## Crystals of space group Pm that contain silicon with their calculated density, maximum zone-centre phonon frequency without LO shift and Young's modulus

Below are 15 crystals of space group Pm that contain silicon with their density, maximum zone-centre phonon frequency without LO shift and Young's modulus. The values come from PET-OMAD-S calculations run in UPET.

| crystal | density (g/cm³) | max. phonon at Γ, no LO shift (cm⁻¹) | Young's modulus (GPa) |
|---|---|---|---|
| Li6MoSiO8 | 2.90 | 879.48 | 91 |
| Si3Ge2SnC2 | 4.92 | 864.93 | 137 |
| Pt4Si3Ge | 12.81 | 401.34 | 160 |
| Hf3VAlSi3 | 8.90 | 440.73 | 208 |
| Si7GeSn4 | 4.21 | 471.10 | 82 |
| Li6CrSiO8 | 2.54 | 916.88 | 92 |
| ZrTiTa2Si4 | 8.28 | 442.10 | 250 |
| WSiGe | 11.14 | 382.23 | 366 |
| Ti3WSi4 | 6.41 | 461.26 | 256 |
| Ti3NbSi4 | 4.94 | 453.33 | 246 |
| Li6WSiO8 | 3.76 | 912.66 | 93 |
| PdPt3Si3Ge | 11.66 | 385.83 | 164 |
| Ti3TaSi4 | 6.21 | 459.67 | 251 |
| Pt3WSi4 | 12.34 | 410.56 | 185 |
| Zr3Si5Ge4C4 | 5.28 | 908.57 | 129 |

Where the density is higher, the maximum zone-centre phonon frequency without LO shift is mostly lower. Zr3Si5Ge4C4 and Si7GeSn4 go against this. Although Zr3Si5Ge4C4 has the higher density of the two (5.28 g/cm³ and 4.21 g/cm³), its maximum zone-centre phonon frequency without LO shift of 908.57 cm⁻¹ is higher than the 471.10 cm⁻¹ of Si7GeSn4. Pt4Si3Ge and WSiGe also go against the tendency. Pt4Si3Ge has the higher density (12.81 g/cm³ against 11.14 g/cm³), yet its maximum zone-centre phonon frequency without LO shift is higher than that of WSiGe: 401.34 cm⁻¹ against 382.23 cm⁻¹. In the series Li6CrSiO8 916.88 cm⁻¹, Li6MoSiO8 879.48 cm⁻¹, Li6WSiO8 912.66 cm⁻¹, one element moves down its group, but the maximum zone-centre phonon frequency without LO shift neither rises nor falls all the way. Taken as a group, the 3 crystals that contain oxygen have a mean maximum zone-centre phonon frequency without LO shift of 903.01 cm⁻¹. The remaining crystals have a mean of 506.80 cm⁻¹. Li6CrSiO8 has the highest maximum zone-centre phonon frequency without LO shift in the table, 916.88 cm⁻¹. The lowest maximum zone-centre phonon frequency without LO shift belongs to WSiGe, at 382.23 cm⁻¹.